# Films with (010) faces: ionisation energy, minimum direct gap, surface energy and mean nearest-neighbour distance

Below are the ionisation energy, minimum direct gap, surface energy and mean nearest-neighbour distance of 8 films with (010) faces. All values come from calculations with r2SCAN+D3(BJ) in the unnamed plane-wave code.

| crystal | crystal structure | film | ionisation energy (eV) | minimum direct gap (eV) | surface energy (J/m²) | mean nearest-neighbour distance (Å) |
|---|---|---|---|---|---|---|
| AlGaInAs3(010) | Imm2 | 4.2 Å | 5.42 | 1.71 | 0.7 | 2.4280 |
| Nb2O5(010) | Pmmn | 12.9 Å | 6.08 | 2.68 | 0.9 | 1.8578 |
| Ag2GeTeS2(010) | Imm2 | 5.9 Å | 5.11 | 0.71 | 0.4 | 2.3503 |
| Ga2SiGeO7(010) | Cm | 4.1 Å | 6.36 | 1.40 | 2.1 | 1.7601 |
| LaSbO4(010) | Pbcn | 12.9 Å | 5.46 | 3.50 | 1.2 | 2.0240 |
| MgZnO2(010) | C2/m | 4.5 Å | 4.54 | 0.67 | 2.5 | 2.0279 |
| KNa2Cl3(010) | Immm | 11.8 Å | 6.69 | 5.78 | 0.2 | 2.8293 |
| SiGeO4(010) | Cmmm | 15.3 Å | 8.01 | 3.17 | 1.5 | 1.7903 |

The mean nearest-neighbour distance and the surface energy tend to move in opposite directions: crystals with a larger mean nearest-neighbour distance mostly show a lower surface energy. The tendency does not hold for MgZnO2(010) and Nb2O5(010). Of the two, MgZnO2(010) has the larger mean nearest-neighbour distance (2.0279 Å against 1.8578 Å), while its surface energy is higher: 2.5 J/m² against 0.9 J/m².